The elastic constant C11 and density of 15 crystals that contain gold appear in the table that follows. They come from calculations with MACE-MPA-0, carried out in MACE. We should add that the mean atomic mass comes from the formula of each crystal rather than from the calculations.

| crystal | C11 (GPa) | density (g/cm³) | mean atomic mass (u) |
|---|---|---|---|
| KNa2AuO2 (I4mm) | 66 | 4.61 | 52.34 |
| Li4In2CoAu (R3m) | 98 | 6.53 | 64.16 |
| NdCoAuSi3 (P-6m2) | 79 | 8.05 | 80.73 |
| Be4InAu3 (R3) | 171 | 11.33 | 92.72 |
| AuSiAs (half-Heusler) | 97 | 8.24 | 99.99 |
| In2Ni3Au (I4mm) | 123 | 10.15 | 100.45 |
| In4Co3Au (P3m1) | 56 | 9.37 | 104.13 |
| YAuTeO (P3m1) | 74 | 7.58 | 107.37 |
| FeAuPd6 (P4/mmm) | 198 | 12.01 | 111.42 |
| Mg2ZnAu3 (R-3m) | 136 | 10.41 | 117.48 |
| AlAuTe2 (P-3m1) | 74 | 7.86 | 119.79 |
| GaAuGeTe4 (I-4) | 36 | 6.32 | 121.39 |
| In5Au2Sb7 (R3m) | 69 | 6.31 | 130.03 |
| Cu2Au4Pd3Sn3 (P3m1) | 76 | 10.80 | 132.53 |
| AuSb2 (fluorite) | 84 | 9.13 | 146.83 |

No crystal in the table exceeds the elastic constant C11 of FeAuPd6, which is 198 GPa, and none falls below that of GaAuGeTe4, which is 36 GPa. As a general tendency, where the elastic constant C11 is higher, the density is higher too. Compare Li4In2CoAu with In4Co3Au. The elastic constant C11 of Li4In2CoAu is higher (98 GPa against 56 GPa), while its density is lower (6.53 g/cm³ against 9.37 g/cm³).